Results for films with (001) faces: mean nearest-neighbour distance, surface energy, density of states near the Fermi level and work function

For 13 films with (001) faces, the table gives the mean nearest-neighbour distance, surface energy, density of states near the Fermi level and work function. These are calculated values, obtained with r2SCAN in the unnamed plane-wave code.

| crystal | crystal structure | film | mean nearest-neighbour distance (Å) | surface energy (J/m²) | DOS within 0.2 eV of the Fermi level (states/eV per atom) | work function (eV) |
|---|---|---|---|---|---|---|
| PaC2(001) | I4/mmm | 15.2 Å | 1.68 | 1.7 | 0.930 | 4.386 |
| NbB(001) | Cmcm | 4.7 Å | 2.06 | 3.4 | 0.348 | 3.663 |
| Ti6CN5(001) | Cmmm | 19.2 Å | 2.09 | 1.4 | 0.369 | 2.801 |
| ThN(001) | rock salt | 10.2 Å | 2.40 | 1.2 | 0.408 | 2.544 |
| FeNi(001) | Pmma | 17.2 Å | 2.45 | 2.1 | 0.570 | 4.604 |
| Al2Co(001) | I4/mmm | 4.1 Å | 2.49 | 1.7 | 1.235 | 3.820 |
| V4Pd5(001) | I4/mmm | 7.4 Å | 2.50 | 2.0 | 0.867 | 4.334 |
| TiSiGe(001) | C2/c | 8.7 Å | 2.51 | 1.8 | 0.640 | 3.785 |
| TiSe(001) | Pnma | 12.5 Å | 2.54 | 1.1 | 0.673 | 3.955 |
| TiAl4Mo(001) | C2/m | 18.1 Å | 2.65 | 1.8 | 0.433 | 4.224 |
| InP(001) | rock salt | 13.6 Å | 2.71 | 0.5 | 0.468 | 4.718 |
| Pd(001) | fcc | 7.8 Å | 2.74 | 1.8 | 1.998 | 5.084 |
| Zr2Cu(001) | I4/mmm | 5.5 Å | 2.76 | 2.2 | 1.904 | 3.725 |

Sorting the crystals by surface energy does not put them in any recognizable order of density of states near the Fermi level. The surface energy is highest for NbB(001), with 3.4 J/m², and lowest for InP(001), with 0.5 J/m².